The values in the table are not measured but calculated: density of states near the Fermi level and mean nearest-neighbour distance for 9 films with (001) faces, obtained with r2SCAN in VASP 6.6.1.

| crystal | crystal structure | film | DOS within 0.2 eV of the Fermi level (states/eV per atom) | mean nearest-neighbour distance (Å) |
|---|---|---|---|---|
| In(001) | bcc | 5.6 Å | 0.555 | 3.23 |
| Al(001) | fcc | 22.1 Å | 0.351 | 2.81 |
| CuAg(001) | P2_1/m | 17.9 Å | 0.267 | 2.57 |
| TaW3Si8(001) | C2/m | 11.9 Å | 0.376 | 2.55 |
| LiCoAs(001) | P4/nmm | 18.2 Å | 0.711 | 2.44 |
| CoNiSi2(001) | P2_1 | 8.8 Å | 0.476 | 2.29 |
| TiTa2C3(001) | Immm | 9.3 Å | 0.322 | 2.15 |
| AlMoB(001) | Cmcm | 7.7 Å | 0.455 | 2.15 |
| Sr2VO4(001) | I4/mmm | 18.9 Å | 0.322 | 2.11 |

For this set, the mean nearest-neighbour distance and the density of states near the Fermi level appear to be unrelated.